**Distance to the site's neighbours and change in volume per atom of point defects in crystals that contain sodium**

We worked through 13 point defects in crystals that contain sodium in GPAW 26.7.0, computing the distance to the site's neighbours and change in volume per atom of each with PBEsol, and the results went into the table below.

```
crystal	crystal structure	defect	mean distance to neighbours (Å)	change in volume (%)
NaLiCu2Se2	P4mm	12.5% Br	3.15	15.158
Na4MnFeCl8	P2/m	25% Pb	3.12	3.796
NaAlSi	P4/nmm	Sn-doped, cell of 24 atoms	2.69	2.653
Na2Cu4S3	C2/m	16.7% As	2.33	2.322
NaGe5	P-42_1m	5% In	2.95	2.135
Na2Mg2SbAs	Pmma	Te-doped, cell of 24 atoms	3.18	0.540
Na6MnTe4	P6_3mc	6.25% Sb	2.59	-0.552
Na3Bi	Fm-3m	Sb-doped, cell of 32 atoms	3.25	-0.750
Cs2NaAlCl6	Fm-3m	Ag-doped, cell of 40 atoms	2.72	-0.878
CsRbNaScF6	F-43m	Ba-doped, cell of 40 atoms	2.88	-1.454
NaH	rock salt	Li-doped, cell of 32 atoms	2.25	-2.481
Na5Li3	Im-3m	Bi-doped, cell of 32 atoms	3.27	-2.699
NaBiTe2	R3m	12.5% Mg	2.81	-3.002
```

Between change in volume per atom and distance to the site's neighbours we found no clear relation in this table. For change in volume per atom, the range ran from -3.002 % for NaBiTe2 with 12.5% Mg up to 15.158 % for NaLiCu2Se2 with 12.5% Br.